**Calculated surface energy and mean nearest-neighbour distance of films that contain nickel**

This table holds the surface energy and mean nearest-neighbour distance of 15 films that contain nickel. All values were computed in LAMMPS at the EAM level.

| crystal | crystal structure | film | surface energy (J/m²) | mean nearest-neighbour distance (Å) |
|---|---|---|---|---|
| NiPd(11-20) | R-3m | 6.6 Å | 1.8 | 2.5434 |
| CoNiPd2(110) | Pmm2 | 8.5 Å | 1.6 | 2.5420 |
| NiCu5(010) | C2/m | 3.8 Å | 2.4 | 2.5166 |
| NiCu4(001) | C2/m | 5.4 Å | 2.3 | 2.5123 |
| Fe3CoNiPd(010) | Cm | 7.2 Å | 1.7 | 2.5069 |
| NiCu2(010) | Immm | 3.5 Å | 2.6 | 2.5050 |
| Fe5Ni4Pt(110) | Pmmm | 8.4 Å | 1.8 | 2.4907 |
| Fe3Ni2Pt(100) | Cmmm | 7.3 Å | 2.1 | 2.4865 |
| CoNiPd(11-20) | P3m1 | 7.8 Å | 1.9 | 2.4850 |
| NiCu(100) | C2/m | 6.2 Å | 1.9 | 2.4780 |
| CoNi2Cu(110) | Pmm2 | 4.0 Å | 1.7 | 2.4750 |
| TaNi3(100) | Pmmn | 6.3 Å | 2.0 | 2.4658 |
| Ni3Mo(100) | Pmmn | 4.2 Å | 1.6 | 2.4570 |
| AlNi(110) | CsCl type | 16.2 Å | 1.9 | 2.4432 |
| Fe3Ni2(010) | Fmmm | 7.5 Å | 1.6 | 2.4262 |

Sorted by mean nearest-neighbour distance, the crystals show no clear pattern in their surface energies. The largest mean nearest-neighbour distance in the set belongs to NiPd(11-20) at 2.5434 Å, the smallest to Fe3Ni2(010) at 2.4262 Å.